This table holds ionisation energy and electron affinity of 16 films that contain indium. Each value is a PBE result from GPAW. All crystals were relaxed with r2SCAN first.

| crystal | crystal structure | film | ionisation energy (eV) | electron affinity (eV) |
|---|---|---|---|---|
| InCl(001) | Cmcm | 6.7 Å | 5.186 | 3.1 |
| AlGaInAs3(11-20) | P3m1 | 4.1 Å | 5.234 | 3.4 |
| AlInP2(100) | Pmn2_1 | 8.0 Å | 5.553 | 3.6 |
| AlInSbP(11-20) | R3m | 4.3 Å | 5.320 | 3.6 |
| In2SbP(11-20) | P3m1 | 8.9 Å | 4.827 | 3.7 |
| InAs(110) | zinc blende | 8.6 Å | 4.801 | 3.9 |
| In3Ru(001) | P4_2/mnm | 3.6 Å | 4.000 | 4.0 |
| Al2InAs3(11-20) | P3m1 | 8.2 Å | 5.221 | 4.0 |
| InP(11-20) | wurtzite | 6.3 Å | 5.430 | 4.1 |
| InSb(10-10) | wurtzite | 15.9 Å | 4.502 | 4.1 |
| InAlN2(010) | Pna2_1 | 10.0 Å | 5.454 | 4.2 |
| In3As2N(100) | I-4m2 | 4.1 Å | 4.553 | 4.3 |
| CuInS2(110) | I-42d | 9.7 Å | 5.087 | 4.4 |
| In3SbP2(010) | Imm2 | 6.4 Å | 4.566 | 4.4 |
| AlGaIn2P4(010) | Cm | 6.1 Å | 5.354 | 4.7 |
| InN(10-10) | wurtzite | 12.4 Å | 5.105 | 4.8 |

The ionisation energy ranges from 4.000 eV for In3Ru(001) to 5.553 eV for AlInP2(100). No clear link between electron affinity and ionisation energy appears here. Mean ionisation energy: 5.356 eV for the 6 crystals that contain aluminium, 4.806 eV for the others.